Crystals of space group Pbca that contain oxygen compared by lattice parameter b, mean nearest-neighbour distance and lattice parameter c

The table lists lattice parameter b, mean nearest-neighbour distance and lattice parameter c for 8 crystals of space group Pbca that contain oxygen, all computed with PBEsol in VASP.

| crystal | b (Å) | mean nearest-neighbour distance (Å) | c (Å) |
|---|---|---|---|
| SnO2 | 9.67 | 2.054 | 5.76 |
| WO2 | 9.84 | 1.994 | 5.67 |
| NbO2 | 9.33 | 1.970 | 5.68 |
| TiO2 | 9.17 | 1.879 | 5.44 |
| GeO2 | 8.83 | 1.877 | 5.32 |
| VO2 | 8.93 | 1.830 | 5.31 |
| ZnSeO3 | 11.97 | 1.778 | 7.25 |
| SiO2 | 8.30 | 1.762 | 5.00 |

The lattice parameter b ranges from 8.30 Å for SiO2 to 11.97 Å for ZnSeO3. The lattice parameter b and the lattice parameter c tend to move together: larger lattice parameter b, larger lattice parameter c. WO2 breaks the pattern relative to SnO2, with a larger lattice parameter b (9.84 Å vs 9.67 Å) but a smaller lattice parameter c (5.67 Å vs 5.76 Å). Down the group, the lattice parameter b goes up step by step (SiO2 8.30 Å, GeO2 8.83 Å, SnO2 9.67 Å).